Crystals of space group Pm-3m and their calculated volume per atom and density

The table summarizes the volume per atom and density computed for 13 crystals of space group Pm-3m, using the PBE method as implemented in VASP. The mean atomic mass column is determined by the formula of each crystal, not by the calculations.

```json
[
  {"crystal": "Ca4Pt3", "volume per atom (Å³)": 27.9, "mean atomic mass (u)": 107, "density (g/cm³)": 6.3},
  {"crystal": "Zr3CN3", "volume per atom (Å³)": 13.5, "mean atomic mass (u)": 47, "density (g/cm³)": 5.8},
  {"crystal": "Ru4Sn", "volume per atom (Å³)": 21.0, "mean atomic mass (u)": 105, "density (g/cm³)": 8.3},
  {"crystal": "Hf3H8", "volume per atom (Å³)": 9.1, "mean atomic mass (u)": 49, "density (g/cm³)": 9.0},
  {"crystal": "Li3TiO3", "volume per atom (Å³)": 9.5, "mean atomic mass (u)": 17, "density (g/cm³)": 2.9},
  {"crystal": "TaAl3N4", "volume per atom (Å³)": 9.4, "mean atomic mass (u)": 40, "density (g/cm³)": 7.0},
  {"crystal": "BaY3Si", "volume per atom (Å³)": 35.6, "mean atomic mass (u)": 86, "density (g/cm³)": 4.0},
  {"crystal": "Bi4Se3", "volume per atom (Å³)": 32.7, "mean atomic mass (u)": 153, "density (g/cm³)": 7.8},
  {"crystal": "GaO4", "volume per atom (Å³)": 11.9, "mean atomic mass (u)": 27, "density (g/cm³)": 3.7},
  {"crystal": "TiW3Se", "volume per atom (Å³)": 19.3, "mean atomic mass (u)": 136, "density (g/cm³)": 11.7},
  {"crystal": "Ag2I3", "volume per atom (Å³)": 37.2, "mean atomic mass (u)": 119, "density (g/cm³)": 5.3},
  {"crystal": "MgTe4", "volume per atom (Å³)": 38.2, "mean atomic mass (u)": 107, "density (g/cm³)": 4.6},
  {"crystal": "Sc4BP3", "volume per atom (Å³)": 18.0, "mean atomic mass (u)": 35, "density (g/cm³)": 3.3}
]
```

The volumes per atom range from 9.1 Å³ for Hf3H8 to 38.2 Å³ for MgTe4. As a general tendency, crystals whose mean atomic mass is higher also have a larger volume per atom. One counterexample is found in TiW3Se, whose mean atomic mass is higher than that of BaY3Si (136 u against 86 u) while its volume per atom is smaller (19.3 Å³ against 35.6 Å³). A close match in mean atomic mass between Ru4Sn (105 u) and MgTe4 (107 u) is not reflected in the volume per atom, which amounts to 21.0 Å³ and 38.2 Å³, respectively.